The following table holds calculated values of the density of states near the Fermi level, maximum shift of a host atom and outward shift of the neighbours for 6 point defects in crystals that contain arsenic. The calculations were done with PBE+D3(BJ) in VASP.

```
crystal  crystal structure                               defect  DOS within 0.4 eV of the Fermi level (states/eV per atom)  max. shift of a host atom (Å)  mean outward shift of neighbours (Å)
PtAs2                P-3m1  As-on-Pt antisite, cell of 27 atoms                                                      0.447                           0.12                                 0.069
Sb2AsS2               C2/m   S-on-As antisite, cell of 30 atoms                                                      0.122                           0.12                                 0.054
NbAs2               I4/mmm         Nb vacancy, cell of 26 atoms                                                      0.445                           0.05                                −0.003
PdAs2               I4/mmm         As vacancy, cell of 26 atoms                                                      0.374                           0.16                                −0.077
MoAs2               I4/mmm         As vacancy, cell of 26 atoms                                                      0.580                           1.30                                −0.098
As                    Cmce         As vacancy, cell of 23 atoms                                                      0.221                           0.70                                −0.428
```

The maximum shift of a host atom and the outward shift of the neighbours broadly run in opposite directions: the crystals with a larger maximum shift of a host atom mostly have a smaller outward shift of the neighbours. An exception is seen with the As-on-Pt antisite in PtAs2 and the Nb vacancy in NbAs2: the As-on-Pt antisite in PtAs2 has the larger maximum shift of a host atom (0.12 Å against 0.05 Å), yet its outward shift of the neighbours (0.069 Å) is larger than that of the Nb vacancy in NbAs2 (−0.003 Å). The largest maximum shift of a host atom in the table is found for the As vacancy in MoAs2 (1.30 Å), and the smallest for the Nb vacancy in NbAs2 (0.05 Å).